The electron affinity, ionisation energy and minimum direct gap of 9 films with (10-10) faces were calculated with LDA in SIESTA, and the results are collected in the following table. The crystal structures used here had previously been relaxed with PBE.

| crystal | crystal structure | film | electron affinity (eV) | ionisation energy (eV) | minimum direct gap (eV) |
|---|---|---|---|---|---|
| ZnS(10-10) | P6_3mc | 11.1 Å | 4.3 | 5.146 | 0.82 |
| GaAs(10-10) | wurtzite | 10.5 Å | 4.2 | 5.053 | 0.88 |
| Sc2AlN3(10-10) | P-3m1 | 10.8 Å | 3.2 | 4.072 | 0.98 |
| HgTe(10-10) | P3_221 | 11.0 Å | 4.3 | 5.362 | 1.02 |
| Zn3Cd3TeSe3S2(10-10) | P31m | 18.9 Å | 4.5 | 5.728 | 1.26 |
| ZnSe(10-10) | wurtzite | 14.0 Å | 4.3 | 5.882 | 1.59 |
| SiC(10-10) | P6_3mc | 10.7 Å, H-capped | 2.6 | 5.110 | 2.52 |
| MgO(10-10) | wurtzite | 5.7 Å | 2.8 | 5.718 | 3.08 |
| Rb2SnF6(10-10) | P-3m1 | 21.4 Å | 2.7 | 7.517 | 4.89 |

Rb2SnF6(10-10) and ZnS(10-10) mark the two ends of the minimum direct gap range, at 4.89 eV and 0.82 eV respectively. A higher ionisation energy is, for most entries, accompanied by a larger minimum direct gap. One exception concerns ZnS(10-10) and Sc2AlN3(10-10). The ionisation energy is higher for ZnS(10-10) (5.146 eV) than for Sc2AlN3(10-10) (4.072 eV), whereas the minimum direct gap is smaller for ZnS(10-10) (0.82 eV) than for Sc2AlN3(10-10) (0.98 eV). GaAs(10-10) and SiC(10-10) have nearly the same ionisation energy (5.053 eV and 5.110 eV) but clearly different minimum direct gaps (0.88 eV and 2.52 eV).